Computed linear thermal expansion coefficient at 300 K, formation energy and transverse speed of sound for crystals of space group Pmma

For 8 crystals of space group Pmma, the table gives the linear thermal expansion coefficient at 300 K, formation energy and transverse speed of sound as calculated with PET-OMAD-S in UPET.

```
crystal  linear thermal expansion at 300 K (×10⁻⁶/K)  formation energy (eV/atom)  transverse speed of sound (km/s)
TaPt                                             7.6                       -0.66                              2.36
SiGe                                             3.7                        0.01                              3.38
IrMo                                             6.3                       -0.33                              3.11
PtW                                              6.3                       -0.26                              2.65
IrW                                              5.7                       -0.31                              2.79
NbPt                                             8.3                       -0.65                              2.58
PtMo                                             6.6                       -0.36                              2.95
VPt                                              8.2                       -0.58                              2.84
```

The highest formation energy belongs to SiGe, with 0.01 eV/atom. At the other end, the formation energy of TaPt is lowest, with -0.66 eV/atom. Crystals with a larger linear thermal expansion coefficient at 300 K tend to have a lower formation energy, although the trend is not strict. Compared with IrW, PtW has a larger linear thermal expansion coefficient at 300 K (6.3 ×10⁻⁶/K against 5.7 ×10⁻⁶/K) but a higher formation energy (-0.26 eV/atom against -0.31 eV/atom), contrary to the trend.